**Crystals that contain copper: mean nearest-neighbour distance, shear modulus and bulk modulus**

LAMMPS calculations at the EAM level gave the mean nearest-neighbour distance, shear modulus and bulk modulus of 11 crystals that contain copper shown in the table.

```
crystal,structure,mean nearest-neighbour distance (Å),shear modulus (GPa),bulk modulus (GPa)
Co9CuAg2,Pm,2.4898,45,153.2
FeCoNiCu,Pmn2_1,2.4940,56,138.9
CoNi2Cu,R-3m,2.4972,75,160.6
Fe2Co5Cu3,P3m1,2.5105,53,153.5
CoNiCu2,Pmmm,2.5137,68,145.8
CoCu3,R-3m,2.5337,54,134.3
FeCu,P4/mmm,2.5470,34,122.3
CoCu2Ag,C2/m,2.5907,30,125.3
Al3Cu4,R-3m,2.6157,25,83.9
Al4NiCu2,R3m,2.6360,28,77.6
Zr3Cu4Pd,Im-3m,2.7280,38,128.5
```

With 2.7280 Å, Zr3Cu4Pd has the largest mean nearest-neighbour distance in the table, while Co9CuAg2 has the smallest, 2.4898 Å. The mean nearest-neighbour distance and the bulk modulus tend to change in opposite directions: crystals with a larger mean nearest-neighbour distance mostly have a lower bulk modulus. This does not hold for CoNi2Cu and Co9CuAg2: CoNi2Cu has the larger mean nearest-neighbour distance of the two, 2.4972 Å compared with 2.4898 Å, while its bulk modulus of 160.6 GPa is higher than the 153.2 GPa of Co9CuAg2.